The table lists electron affinity, ionisation energy and minimum direct gap for 13 films that contain aluminium. All values were calculated with PBEsol in GPAW. All structures come from an earlier relaxation with PBE.

\begin{tabular}{lrrrrr}
\hline
crystal & crystal structure & film & electron affinity (eV) & ionisation energy (eV) & minimum direct gap (eV) \\
\hline
RbAlO2(100) & Pna2\_1 & 8.5 Å & 0.7 & 2.757 & 2.1 \\
AlGaCu2O4(11-20) & P-3m1 & 7.4 Å & 3.9 & 4.775 & 0.9 \\
AlGaBiSb(11-20) & R3m & 4.5 Å & 3.8 & 4.809 & 1.2 \\
Al2GaSb3(11-20) & P3m1 & 4.4 Å & 3.6 & 4.926 & 1.5 \\
AlBN2(010) & Cm & 5.3 Å & 3.2 & 5.038 & 1.9 \\
Al5GaAs6(10-10) & P31m & 18.2 Å & 4.0 & 5.237 & 1.5 \\
Al2GaAs3(100) & – & 10 Å, As at the surface & 4.5 & 5.239 & 1.2 \\
Al5Ga3In2N10(11-20) & – & 8 Å, In at the surface & 4.0 & 5.268 & 1.4 \\
AlAs(110) & – & 10 Å, As at the surface & 4.6 & 5.359 & 1.3 \\
AlB2P3(11-20) & P3m1 & 6.8 Å & 4.8 & 5.401 & 0.7 \\
AlGa4P5(100) & Imm2 & 7.8 Å & 4.2 & 5.487 & 1.3 \\
GaAlP2(11-20) & R3m & 5.8 Å & 5.1 & 5.603 & 0.5 \\
Al2AsP(11-20) & P3m1 & 7.9 Å & 3.9 & 5.694 & 1.8 \\
\hline
\end{tabular}

The largest minimum direct gap belongs to RbAlO2(100). The smallest belongs to GaAlP2(11-20). Crystals with a larger electron affinity mostly have a smaller minimum direct gap. Al5GaAs6(10-10) and AlGaBiSb(11-20) go against the tendency. The electron affinity is larger for Al5GaAs6(10-10), at 4.0 eV against 3.8 eV. Its minimum direct gap is still larger, at 1.5 eV against 1.2 eV.